### Calculated surface energy and mean nearest-neighbour distance of films with (111) faces

For 13 films with (111) faces, the surface energy and mean nearest-neighbour distance were calculated with PBEsol in VASP, and the results are collected in the following table.

```
crystal,crystal structure,film,surface energy (J/m²),mean nearest-neighbour distance (Å)
LiGa3(111),Cu3Au type,7.0 Å,0.623,2.8226
Co3Au(111),Cu3Au type,8.4 Å,1.809,2.4440
Ag(111),fcc,4.7 Å,0.991,2.8645
CuAu3(111),Cu3Au type,4.6 Å,1.033,2.6930
MnPt3(111),Cu3Au type,4.5 Å,1.987,2.6930
Mg2Pb(111),antifluorite,4.0 Å,0.528,2.9162
FePd3(111),Cu3Au type,11.0 Å,1.787,2.6333
W(111),bcc,5.5 Å,3.894,2.5398
LuPd3(111),Cu3Au type,9.3 Å,1.713,2.7917
CdPt3(111),Cu3Au type,11.5 Å,1.461,2.7800
Ti2Ni(111),antifluorite,13.3 Å,1.569,2.4805
In(111),bcc,8.6 Å,0.459,3.1587
In2Au(111),antifluorite,3.8 Å,0.619,2.7819
```

A tendency is seen for the surface energy to decrease as the mean nearest-neighbour distance increases: crystals with a larger mean nearest-neighbour distance mostly show a lower surface energy. An exception is provided by MnPt3(111) and Ti2Ni(111). The mean nearest-neighbour distance is larger for MnPt3(111), at 2.6930 Å compared with 2.4805 Å, yet the surface energy of MnPt3(111) is higher, at 1.987 J/m² compared with 1.569 J/m².